**Computed elastic constant C44, longitudinal speed of sound and density of selected crystals that contain gallium**

Listed here are 18 crystals that contain gallium together with their elastic constant C44, longitudinal speed of sound and density, each obtained from a PET-OMAD-S calculation in UPET.

```
crystal	structure	C44 (GPa)	longitudinal speed of sound (km/s)	density (g/cm³)
GaB2P3	I-4m2	91	7.99	3.6
Sc3Ga3WO12	R3	69	5.93	5.8
Ga2AsP	P-4m2	53	5.14	4.8
GaIn3P4	P-4m2	44	4.93	4.7
Mg4GaSb	R-3m	28	4.92	3.3
ZrGaNi2	Heusler	26	4.73	8.4
Ga3SbPN	P3m1	28	4.52	5.4
GaIn3As2N2	P-4m2	35	4.51	6.2
ScGaPd2	Heusler	46	4.42	8.7
Ga3SbAs2	P3m1	31	4.34	5.4
Ga2Se3	R-3c	8	3.99	5.9
Ga3In2AuAs6	P3m1	14	3.78	6.1
Ga6InSb7	R3m	22	3.75	5.6
Ga3InSb4	P-4m2	31	3.71	5.6
Ga3InSb4	R3m	20	3.71	5.6
Ga2In2Sb3As	R3m	20	3.66	5.6
GaInSb2	I-42d	29	3.61	5.7
GaIn2Se3	P-3m1	23	3.43	6.4
```

The elastic constant C44 ranges from 8 GPa for Ga2Se3 to 91 GPa for GaB2P3. In general, the elastic constant C44 tends to be higher where the longitudinal speed of sound is higher, though not in every case. For Ga2Se3 (longitudinal speed of sound 3.99 km/s, elastic constant C44 8 GPa) and GaInSb2 (longitudinal speed of sound 3.61 km/s, elastic constant C44 29 GPa), the tendency fails: the higher longitudinal speed of sound belongs to Ga2Se3, yet its elastic constant C44 is lower. Among the 4 crystals that contain phosphorus, the elastic constant C44 averages 54 GPa, while the others average 29 GPa.